**Volume per atom and density of crystals of space group Immm from calculation**

The following table gives calculated values of volume per atom and density for 11 crystals of space group Immm. The calculations were carried out in VASP at the PBE level. The column giving the mean atomic mass is determined by the formula of each crystal rather than by the calculations. Measured volumes are usually slightly smaller than those from PBE, so the densities computed here are likely slightly too low.

```json
[
  {"crystal": "NaC", "mean atomic mass (u)": 17.50, "volume per atom (Å³)": 18.075, "density (g/cm³)": 1.6},
  {"crystal": "Li2TiO3", "mean atomic mass (u)": 18.29, "volume per atom (Å³)": 8.790, "density (g/cm³)": 3.5},
  {"crystal": "TiV3O8", "mean atomic mass (u)": 27.39, "volume per atom (Å³)": 10.167, "density (g/cm³)": 4.5},
  {"crystal": "Mg4CdO5", "mean atomic mass (u)": 28.96, "volume per atom (Å³)": 10.516, "density (g/cm³)": 4.6},
  {"crystal": "Al6Co", "mean atomic mass (u)": 31.55, "volume per atom (Å³)": 14.901, "density (g/cm³)": 3.5},
  {"crystal": "TaNbB4", "mean atomic mass (u)": 52.85, "volume per atom (Å³)": 9.252, "density (g/cm³)": 9.5},
  {"crystal": "Sc2AlAs3", "mean atomic mass (u)": 56.94, "volume per atom (Å³)": 20.149, "density (g/cm³)": 4.7},
  {"crystal": "TaNb2N3", "mean atomic mass (u)": 68.13, "volume per atom (Å³)": 10.996, "density (g/cm³)": 10.3},
  {"crystal": "CsLi2I3", "mean atomic mass (u)": 87.92, "volume per atom (Å³)": 38.113, "density (g/cm³)": 3.8},
  {"crystal": "Y2ScSb3", "mean atomic mass (u)": 98.01, "volume per atom (Å³)": 28.452, "density (g/cm³)": 5.7},
  {"crystal": "In3Sb2N", "mean atomic mass (u)": 100.33, "volume per atom (Å³)": 24.122, "density (g/cm³)": 6.9}
]
```

A general tendency emerges from the data, in that a higher density is usually found in crystals with a higher mean atomic mass. An exception to the trend appears when CsLi2I3 is compared with TaNbB4. The mean atomic mass of CsLi2I3, 87.92 u, is higher than that of TaNbB4, 52.85 u, and still its density is lower, 3.8 g/cm³ against 9.5 g/cm³. That CsLi2I3 is less dense than TaNbB4 even though its atoms are heavier is explained by the room they occupy, with a volume per atom of 38.113 Å³ against 9.252 Å³. Density being mean atomic mass divided by volume per atom, the larger volume outweighs the greater mass. The same kind of deviation also occurs for Al6Co relative to TiV3O8, where a higher mean atomic mass (31.55 u versus 27.39 u) is accompanied by a density that is lower (3.5 g/cm³ versus 4.5 g/cm³). Although its atoms are heavier, Al6Co is the less dense of the two, because they take up more room: the volume per atom is 14.901 Å³, against 10.167 Å³ for TiV3O8. As density is the mean atomic mass divided by the volume per atom, the larger volume accounts for the result. Of all the crystals listed, TaNb2N3 shows the highest density (10.3 g/cm³) and NaC the lowest (1.6 g/cm³).